## Calculation record: electron affinity and band gap of films that contain sulfur

Calculations with optB88-vdW in CP2K gave the electron affinity and band gap of 9 films that contain sulfur, which the table reports. All calculations start from structures relaxed earlier with PBEsol.

```
crystal          crystal structure                    film  electron affinity (eV)  band gap (eV)
GaInS3(11-20)                  R3c                  12.7 Å                     5.4            1.4
ZrSnS4(110)                   Imma                   5.1 Å                     5.0            1.2
PdSeS(010)                  Pca2_1                   5.7 Å                     4.6            0.9
SrSnS2(110)                      –  8 Å, Sn at the surface                     4.4            1.0
ZnCd4Se3S2(100)               Imm2                   6.2 Å                     4.1            1.7
Zn5TeSe2S2(100)               Imm2                   8.0 Å                     3.9            1.5
LiGaS2(010)                 Pna2_1                   7.9 Å                     3.8            2.8
SrCaS2(110)                      –  8 Å, Ca at the surface                     2.6            2.3
SrS(110)                         –  8 Å, Sr at the surface                     2.3            2.1
```

Of all entries, LiGaS2(010) has the largest band gap (2.8 eV) and PdSeS(010) the smallest band gap (0.9 eV). In most cases, a larger band gap goes with a smaller electron affinity. GaInS3(11-20) and PdSeS(010) depart from this tendency. The band gap of GaInS3(11-20) is larger (1.4 eV against 0.9 eV), but its electron affinity is larger (5.4 eV against 4.6 eV). LiGaS2(010) and SrS(110) form another exception. Of the two, LiGaS2(010) has the larger band gap, 2.8 eV against 2.1 eV, but its electron affinity of 3.8 eV is larger than the 2.3 eV of SrS(110).